**Crystals of space group R3m compared by minimum direct gaps**

Listed below are 8 crystals of space group R3m together with their minimum direct gaps, as calculated in ABINIT at the PBEsol level. Before these calculations, the structures were relaxed using LDA, which is not the method used for the values here. Unlike the other columns, the mean atomic mass is fixed by the formula and was not computed.

| crystal | mean atomic mass (u) | minimum direct gap (eV) |
|---|---|---|
| HgPbSeS | 129.7 | 0.791 |
| Sc2CS | 33.5 | 0.688 |
| Ga5AsP4 | 54.7 | 1.351 |
| MgZnSe2 | 61.9 | 1.700 |
| Ga2CS | 45.9 | 1.262 |
| SiSnC3 | 36.6 | 0.230 |
| Al2CS | 24.5 | 1.634 |
| Al2Ga3As2P3 | 50.6 | 1.277 |

The minimum direct gap ranges from 0.230 eV for SiSnC3 up to 1.700 eV for MgZnSe2. We find no clear pattern linking the minimum direct gap to the mean atomic mass in this set.